Here are the band gap, lattice parameter a, formation energy and density of 15 crystals with the cubic perovskite structure. None of these values is taken from experiment: each comes from my own r2SCAN calculation in GPAW 26.7.0.

| crystal | band gap (eV) | a (Å) | formation energy (eV/atom) | density (g/cm³) |
|---|---|---|---|---|
| LaFeO3 | 0.00 | 3.9031 | -2.65 | 6.779 |
| TiClF3 | 0.00 | 3.9728 | -2.61 | 3.716 |
| KTaO3 | 2.62 | 3.9900 | -2.92 | 7.007 |
| TaClF3 | 0.00 | 4.0470 | -2.35 | 6.849 |
| CsZnH3 | 0.00 | 4.0908 | 0.01 | 4.883 |
| BaNbO3 | 0.00 | 4.0995 | -3.11 | 6.706 |
| KPtF3 | 0.00 | 4.3245 | -1.75 | 5.978 |
| BaAgF3 | 0.67 | 4.5204 | -2.59 | 5.432 |
| CsHgF3 | 1.41 | 4.6054 | -2.23 | 6.638 |
| SrGeSe3 | 0.00 | 5.0598 | -0.78 | 5.091 |
| CsGaCl3 | 0.00 | 5.1356 | -1.61 | 3.788 |
| CsNbSe3 | 0.00 | 5.1592 | -0.97 | 5.595 |
| CsInCl3 | 0.00 | 5.3996 | -1.68 | 3.735 |
| CsTlCl3 | 0.00 | 5.5003 | -1.54 | 4.427 |
| TlPbI3 | 1.58 | 6.2802 | -0.75 | 5.311 |

Crystals with a larger lattice parameter a mostly have a higher formation energy as well. I note an exception in CsInCl3 and CsZnH3: CsInCl3 has the larger lattice parameter a (5.3996 Å, against 4.0908 Å for CsZnH3), while its formation energy of -1.68 eV/atom is lower than the 0.01 eV/atom of CsZnH3. The mean lattice parameter a is 3.9975 Å among the 3 crystals that contain oxygen and 4.8413 Å among the others.